PET-MAD-S 1.6 calculations performed in UPET 0.3.1 provide the lattice parameter c, maximum zone-centre phonon frequency without LO shift, minimum optical phonon frequency and mean nearest-neighbour distance of the 8 crystals of space group I-42d that contain sulfur collected here.

```
crystal	c (Å)	max. phonon at Γ, no LO shift (cm⁻¹)	min. optical phonon at Γ (cm⁻¹)	mean nearest-neighbour distance (Å)
YCuS2	12.014	320	47	2.411
CuInS2	11.197	316	64	2.356
Cu2TeS	10.947	321	69	2.313
GaAuS2	10.470	353	-51	2.350
AgGaS2	10.342	345	40	2.356
LiGaS2	10.326	377	120	2.321
NaInS2	10.124	335	85	2.545
NaGaS2	9.077	371	88	2.404
```

YCuS2 and NaGaS2 mark the two ends of the lattice parameter c range, at 12.014 Å and 9.077 Å respectively. A higher maximum zone-centre phonon frequency without LO shift is, for most entries, accompanied by a smaller lattice parameter c. Compared with NaInS2, GaAuS2 combines a higher maximum zone-centre phonon frequency without LO shift (353 cm⁻¹ versus 335 cm⁻¹) with a larger lattice parameter c (10.470 Å versus 10.124 Å), contrary to the tendency stated above. Among the entries, 3 crystals contain copper. Their mean lattice parameter c is 11.386 Å, against 10.068 Å for the rest of the table.

By the convention used in the table, an imaginary phonon frequency appears as a negative number. A structure with such a frequency is not stable in the form considered.